### Density of states near the Fermi level, work function, mean nearest-neighbour distance and surface energy computed for films that contain nickel

Calculations with r2SCAN in VASP 6.6.1 yielded the density of states near the Fermi level, work function, mean nearest-neighbour distance and surface energy of 8 films that contain nickel, which are listed below.

| crystal | crystal structure | film | DOS within 0.2 eV of the Fermi level (states/eV per atom) | work function (eV) | mean nearest-neighbour distance (Å) | surface energy (J/m²) |
|---|---|---|---|---|---|---|
| LaNiSi2(001) | Cmcm | 4.1 Å | 0.6 | 3.602 | 2.48 | 1.4 |
| NiAuSn(001) | I4/mmm | 18.8 Å | 0.7 | 4.530 | 2.67 | 0.7 |
| Ni2MoSi3(11-20) | R3m | 5.6 Å | 0.7 | 4.541 | 2.30 | 2.0 |
| NiIrSi2(100) | Pmn2_1 | 3.4 Å | 0.7 | 4.601 | 2.22 | 2.0 |
| NiTeSe(11-20) | P3m1 | 7.5 Å | 0.6 | 4.820 | 2.37 | 0.6 |
| TaNiB2(001) | Pnma | 12.2 Å | 0.5 | 4.851 | 1.99 | 3.1 |
| NiAs2(100) | Pnnm | 9.5 Å | 0.3 | 4.862 | 2.29 | 1.3 |
| NiSi(100) | Pmmn | 8.8 Å | 0.4 | 4.864 | 2.29 | 1.6 |

The data indicate an inverse tendency: where the surface energy is higher, the mean nearest-neighbour distance is mostly smaller. Not all crystals follow this pattern. The surface energy is higher for Ni2MoSi3(11-20) (2.0 J/m²) than for NiAs2(100) (1.3 J/m²), whereas the mean nearest-neighbour distance of Ni2MoSi3(11-20) (2.30 Å) is larger than that of NiAs2(100) (2.29 Å). The mean nearest-neighbour distance is largest for NiAuSn(001) (2.67 Å) and smallest for TaNiB2(001) (1.99 Å).